# Calculated density of states near the Fermi level and maximum atomic spin moment of point defects in crystals that contain aluminium

For 6 point defects in crystals that contain aluminium, the density of states near the Fermi level and maximum atomic spin moment were calculated in the unnamed plane-wave code at the HSE06 level and are listed in the table. Before these calculations, all structures had been relaxed with r2SCAN.

| crystal | crystal structure | defect | DOS within 0.4 eV of the Fermi level (states/eV per atom) | max. spin moment of an atom (μB) |
|---|---|---|---|---|
| Mn3Al10 | P6_3/mmc | middle pair of Ga dopants, cell of 26 atoms | 0.323 | 3.0 |
| TiAlCu2 | Heusler | V-doped, cell of 32 atoms | 0.282 | 2.4 |
| NbAlCo2 | Heusler | Co-on-Nb antisite, cell of 32 atoms | 0.253 | 2.3 |
| TaAlCo2 | Heusler | middle pair of Ir dopants, cell of 32 atoms | 0.155 | 1.5 |
| Al6Co3NiRu2 | Pmmm | Ni-on-Al antisite (next to 6 Al, 4 Co, 2 Ni and 2 Ru), cell of 24 atoms | 0.279 | 1.4 |
| Sr2AlMoO6 | Fm-3m | O vacancy, cell of 39 atoms | 0.024 | 1.3 |

The density of states near the Fermi level is highest for Mn3Al10 (middle pair of Ga dopants) and lowest for the O vacancy in Sr2AlMoO6, with values of 0.323 states/eV per atom and 0.024 states/eV per atom. There is a general tendency for the maximum atomic spin moment to be larger in crystals where the density of states near the Fermi level is higher. The tendency does not hold for the Ni-on-Al antisite in Al6Co3NiRu2 and the Co-on-Nb antisite in NbAlCo2. With a density of states near the Fermi level of 0.279 states/eV per atom against 0.253 states/eV per atom, the Ni-on-Al antisite in Al6Co3NiRu2 still has a maximum atomic spin moment of 1.4 μB, which is smaller than the 2.3 μB of the Co-on-Nb antisite in NbAlCo2. V-doped TiAlCu2 and the Ni-on-Al antisite in Al6Co3NiRu2 have nearly the same density of states near the Fermi level (0.282 states/eV per atom and 0.279 states/eV per atom) but clearly different maximum atomic spin moments (2.4 μB and 1.4 μB).